# Minimum direct gaps across crystals that contain strontium

This table covers 12 crystals that contain strontium. Their minimum direct gaps were calculated in FLEUR at the revPBE level. All crystal structures used here come from an earlier relaxation with PBE. Mean atomic masses come from the chemical formulas, not from the calculations.

| crystal | minimum direct gap (eV) | mean atomic mass (u) |
|---|---|---|
| SrAgOF (P4/nmm) | 0.4 | 57.62 |
| Sr3SnSe (P3m1) | 0.8 | 92.11 |
| Sr2TaAlO6 (P4/mmm) | 1.8 | 47.92 |
| BaSrTi2O6 (Fm-3m) | 1.8 | 41.67 |
| SrTiO3 (P4mm) | 2.4 | 36.70 |
| SrTiO3 (Amm2) | 2.6 | 36.70 |
| Sr2HfTiO6 (I4/m) | 2.8 | 49.76 |
| Sr2ZrSnO6 (Amm2) | 2.8 | 48.12 |
| BaSrHf2O6 (Fm-3m) | 3.7 | 67.79 |
| BaSrHf2O6 (P4/mmm) | 3.8 | 67.79 |
| Sr2ZrSnO6 (I4/m) | 3.9 | 48.12 |
| SrF2 (fluorite) | 7.2 | 41.87 |

Within this set, minimum direct gap and mean atomic mass appear unrelated. In this set, the minimum direct gap is largest for SrF2 (7.2 eV) and smallest for SrAgOF (0.4 eV).